# Density, density of states near the Fermi level and mean nearest-neighbour distance for a set of crystals that contain zirconium

The values below are calculated, not measured. They give the density, density of states near the Fermi level and mean nearest-neighbour distance of 13 crystals that contain zirconium, from SCAN runs in VASP 6.6.1. The mean atomic mass needs no calculation. The formula fixes it.

| crystal | structure | density (g/cm³) | mean atomic mass (u) | DOS within 0.2 eV of the Fermi level (states/eV per atom) | mean nearest-neighbour distance (Å) |
|---|---|---|---|---|---|
| Zr3Au | Pm-3n | 9.505 | 117.66 | 0.912 | 2.8202 |
| ZrNi2Sn | P6_3/mmc | 8.672 | 81.83 | 0.639 | 2.6015 |
| ZrGa3 | I4/mmm | 7.319 | 75.10 | 0.259 | 2.7390 |
| Zr2AlSb3 | P-4m2 | 7.111 | 95.79 | 0.346 | 2.9016 |
| ZrCo2Si2 | I4/mmm | 6.707 | 53.05 | 0.423 | 2.3472 |
| ZrC | rock salt | 6.579 | 51.62 | 0.136 | 2.3531 |
| ZrV2 | cubic Laves | 6.565 | 64.37 | 1.919 | 2.7335 |
| ZrTiN2 | P-6m2 | 6.428 | 41.78 | 0.276 | 2.1923 |
| ZrTi2N3 | P-3m1 | 6.138 | 38.16 | 0.358 | 2.1582 |
| ZrC | P6_3/mmc | 5.578 | 51.62 | 0.081 | 2.2412 |
| Zr5Al2C3 | R-3m | 5.498 | 54.61 | 0.258 | 2.4395 |
| ZrTiSi4 | F222 | 4.546 | 41.91 | 0.329 | 2.5911 |
| ZrAl3 | Cu3Au type | 4.218 | 43.04 | 0.427 | 2.8830 |

In most cases, a crystal with a larger mean nearest-neighbour distance also has a higher mean atomic mass. This is a tendency, not a law. ZrNi2Sn and ZrAl3 are a counterexample. With 2.8830 Å against 2.6015 Å, ZrAl3 has the larger mean nearest-neighbour distance. But its mean atomic mass is lower: 43.04 u, against 81.83 u for ZrNi2Sn. Compare Zr2AlSb3 with ZrAl3. Their mean nearest-neighbour distance is close, 2.9016 Å and 2.8830 Å. But the mean atomic mass is 95.79 u for Zr2AlSb3 and 43.04 u for ZrAl3.